### Crystals that contain nickel compared by net spin moment per atom and degree of spin polarisation near the Fermi level

We report here the net spin moment per atom and degree of spin polarisation near the Fermi level of 13 crystals that contain nickel. Each value comes from a PBE calculation run in Quantum ESPRESSO.

```json
[
  {"crystal": "MnFeCoNi (P2/m)", "net moment per atom (μB)": 1.4, "degree of spin polarisation (%)": 7.3},
  {"crystal": "NiCuIr (P3m1)", "net moment per atom (μB)": 0.2, "degree of spin polarisation (%)": 18.5},
  {"crystal": "Sr2NiOsO6 (P4/mmm)", "net moment per atom (μB)": 0.4, "degree of spin polarisation (%)": 26.8},
  {"crystal": "MnFeNi2 (I-4m2)", "net moment per atom (μB)": 1.9, "degree of spin polarisation (%)": 30.8},
  {"crystal": "Fe2Ni3Pd2Ir (Pmm2)", "net moment per atom (μB)": 1.2, "degree of spin polarisation (%)": 41.9},
  {"crystal": "MnNi6Pt (P4/mmm)", "net moment per atom (μB)": 0.9, "degree of spin polarisation (%)": 55.3},
  {"crystal": "MnNi4 (I4/mmm)", "net moment per atom (μB)": 1.2, "degree of spin polarisation (%)": 59.5},
  {"crystal": "FeNi4Pd2Pt (P4mm)", "net moment per atom (μB)": 0.8, "degree of spin polarisation (%)": 63.8},
  {"crystal": "Fe2Co3Ni3 (Pmmm)", "net moment per atom (μB)": 1.5, "degree of spin polarisation (%)": 64.5},
  {"crystal": "Co2NiCu (P-6m2)", "net moment per atom (μB)": 1.0, "degree of spin polarisation (%)": 66.2},
  {"crystal": "FeNi3 (C2/m)", "net moment per atom (μB)": 1.2, "degree of spin polarisation (%)": 73.6},
  {"crystal": "Ni3Au (Cu3Au type)", "net moment per atom (μB)": 0.4, "degree of spin polarisation (%)": 79.0},
  {"crystal": "Ni3Pd (C2/m)", "net moment per atom (μB)": 0.6, "degree of spin polarisation (%)": 80.0}
]
```

Comparing the degree of spin polarisation near the Fermi level with the net spin moment per atom across the table reveals no consistent pattern. Among these crystals, MnFeNi2 has the largest net spin moment per atom (1.9 μB), while NiCuIr has the smallest (0.2 μB).